# Calculated density, Poisson's ratio and transverse speed of sound of crystals of three elements

For 9 crystals of three elements, we calculated the density, Poisson's ratio and transverse speed of sound with MACE-MPA-0 in MACE 0.3.16, and the results are collected in the table below.

```
crystal      structure  density (g/cm³)  Poisson's ratio  transverse speed of sound (km/s)
MgCo6Sn6        P6/mmm              8.6            0.328                              2.33
ZrNbC2           P-3m1              6.7            0.314                              3.88
PtRhW6          P4/mmm             18.6            0.384                              1.95
LuAuSn    half-Heusler             11.1            0.311                              1.92
KAl9Co2         P6/mmm              3.1            0.242                              3.79
ZrSiS           P4/nmm              5.0            0.196                              4.70
Hg7Se5S2           R3m              7.4            0.354                              1.34
MgFeCo2         P4/mmm              6.5            0.270                              3.28
AlIn2As3         I-4m2              4.9            0.320                              2.22
```

Of all entries, PtRhW6 has the highest density (18.6 g/cm³) and KAl9Co2 the lowest (3.1 g/cm³). A higher density is, for most entries, accompanied by a higher Poisson's ratio. One departure from this trend involves LuAuSn and Hg7Se5S2: although the density of LuAuSn is higher (11.1 g/cm³ versus 7.4 g/cm³), its Poisson's ratio, 0.311, is lower than that of Hg7Se5S2, 0.354.